**Table of lattice parameter c, volume per atom and Young's modulus for crystals of space group P31m that contain sulfur**

For 14 crystals of space group P31m that contain sulfur, lattice parameter c, volume per atom and Young's modulus were calculated with PBEsol in the unnamed plane-wave code and are tabulated below. Unlike the other columns, the mean atomic mass follows from the formula alone.

```
crystal         c (Å)  mean atomic mass (u)  volume per atom (Å³)  Young's modulus (GPa)
Mg3Zn2CdSe3S3  6.5553                 54.10                23.386                  52.04
Mg3ZnCd2Se3S3  6.6380                 58.02                24.320                  47.70
Zn6Te3SeS2     6.6898                 76.51                23.964                  68.86
ZnCd5SeS5      6.7024                 72.23                24.238                  51.30
MgCd5SeS5      6.7277                 68.80                24.882                  46.05
MgZn5Te3S3     6.7294                 69.18                24.093                  60.79
Zn6Te3Se2S     6.7394                 80.42                24.525                  67.39
AlGa2Ag3S6     6.7480                 56.87                18.203                  79.41
Al2GaAg3S6     6.7506                 53.30                18.040                  87.18
Cd6SeS5        6.7607                 76.14                25.245                  46.31
Cd5HgSeS5      6.7738                 83.49                25.348                  45.69
Cd6Se5S        6.9681                 91.78                27.526                  41.93
Cd6Te3SeS2     7.1802                100.03                29.808                  38.61
Cd6Te3Se2S     7.2251                103.94                30.439                  38.64
```

The Young's modulus spans from 38.61 GPa for Cd6Te3SeS2 to 87.18 GPa for Al2GaAg3S6. Broadly, a crystal with a higher Young's modulus has a smaller volume per atom. An exception: Zn6Te3Se2S has the higher Young's modulus (67.39 GPa against 52.04 GPa for Mg3Zn2CdSe3S3) but a larger volume per atom (24.525 Å³ against 23.386 Å³).